Calculated maximum atomic spin moment and density of states near the Fermi level of crystals of space group P4/mmm that contain platinum

The table below gives the maximum atomic spin moment and density of states near the Fermi level of 10 crystals of space group P4/mmm that contain platinum, calculated with PBEsol in FLEUR. The mean atomic mass requires no calculation, being determined by the formula.

```
crystal,max. spin moment of an atom (μB),mean atomic mass (u),DOS within 0.2 eV of the Fermi level (states/eV per atom)
FeCo6Pt,2.6,75.6,1.16
Ni5Pd2Pt,0.8,87.7,1.60
Cu2PtRh,0.6,106.3,1.34
MnFe5Co2Pt2,2.8,84.2,0.90
Fe5Co4Pt,2.8,71.0,0.75
Mn4Co3Pt,3.2,74.0,0.76
AlNi6Pt,0.3,71.8,1.44
Fe5Co2Ni2Pt,2.8,71.0,1.11
MnCo3Pt2,2.1,103.6,1.14
CoCu6Pt,1.4,79.4,0.80
```

The largest maximum atomic spin moment in the table belongs to Mn4Co3Pt, at 3.2 μB, and the smallest to AlNi6Pt, at 0.3 μB. Where the maximum atomic spin moment is larger, the density of states near the Fermi level is generally lower.

The tendency does not hold for FeCo6Pt and CoCu6Pt. Here the crystal with the larger maximum atomic spin moment, FeCo6Pt (2.6 μB against 1.4 μB), has the higher density of states near the Fermi level (1.16 states/eV per atom against 0.80 states/eV per atom). Of the crystals listed, 7 contain cobalt. Their mean maximum atomic spin moment is 2.5 μB, compared with 0.6 μB for the others.